## Crystals of two elements compared by volume per atom and density

The table below lists the volume per atom and density of 12 crystals of two elements, all calculated with SevenNet-l3i5 in SevenNet 0.13.0.

\begin{tabular}{lrrr}
\hline
crystal & structure & volume per atom (Å³) & density (g/cm³) \\
\hline
HgSe & zinc blende & 30.91 & 7.51 \\
RuSi & WC type & 13.42 & 7.99 \\
Si11Sn & P3m1 & 21.54 & 2.75 \\
SiC & Imm2 & 11.48 & 2.90 \\
W3Mo2 & Fmmm & 16.07 & 15.36 \\
HfZn2 & cubic Laves & 16.59 & 10.32 \\
LaAg2 & Imma & 25.16 & 7.80 \\
Nb3Sn & Cu3Au type & 19.06 & 8.65 \\
HfRh3 & Cu3Au type & 15.45 & 13.09 \\
Co7Cu & P4/mmm & 11.01 & 8.97 \\
NiPt2 & CdI2 type & 14.25 & 17.44 \\
VO2 & I4\_1/amd & 11.50 & 3.99 \\
\hline
\end{tabular}

HgSe has the largest volume per atom in the table (30.91 Å³), and Co7Cu has the smallest volume per atom (11.01 Å³). I don't see any clear relation between the density and the volume per atom in this table. Mean atomic mass in u divided by volume per atom in Å³, times 1.6605, gives the density in g/cm³. That's all density is.